Calculated with HSE06 in the unnamed plane-wave code: distance to the site's neighbours and gap between filled and empty levels of 16 point defects in crystals that contain silicon.

```
crystal,crystal structure,defect,mean distance to neighbours (Å),gap between filled and empty levels (eV)
SiC,P6_3mc,6.25% As,2.218,0.000
WSi2,P6_222,5.56% Sn,2.704,0.326
Cu2SiS3,Cmc2_1,"Zn-doped, cell of 36 atoms",2.357,0.888
ScSiSe3,–,"Tl-doped, sheet, cell of 40 atoms",2.628,1.036
Ag2HgSiSe2S2,C2,"O-doped, cell of 32 atoms",1.584,1.192
ZrSiO4,I4_1/a,"Sb-doped, cell of 48 atoms",1.955,1.198
In2Si2O7,C2/m,"Hg-doped, cell of 33 atoms",2.300,1.244
ZnCu2SiSe4,Pmn2_1,"Ge-doped, cell of 32 atoms",2.381,1.458
MgSiN2,Pna2_1,6.25% Se,2.337,1.461
Si3N4,P31c,"Pt-doped, cell of 28 atoms",1.983,1.659
ZnAg2SiO4,Pc,"S-doped, cell of 32 atoms",2.150,1.749
Si2N2O,Cmc2_1,"Co-doped, cell of 40 atoms",1.823,1.931
BeSiN2,Pna2_1,"S-doped, cell of 64 atoms",2.084,2.057
SrSiO3,cubic perovskite,"Ba-doped, cell of 40 atoms",2.634,4.648
Ca2SiO4,I4/mmm,"Se-doped, cell of 35 atoms",2.319,5.243
Y2Si2O7,P2_1/m,"Se-doped, cell of 44 atoms",2.170,5.889
```

5.889 eV for Se-doped Y2Si2O7 is the largest gap between filled and empty levels listed. The smallest is 0.000 eV, for SiC with 6.25% As. In this table, distance to the site's neighbours and gap between filled and empty levels show no clear relation.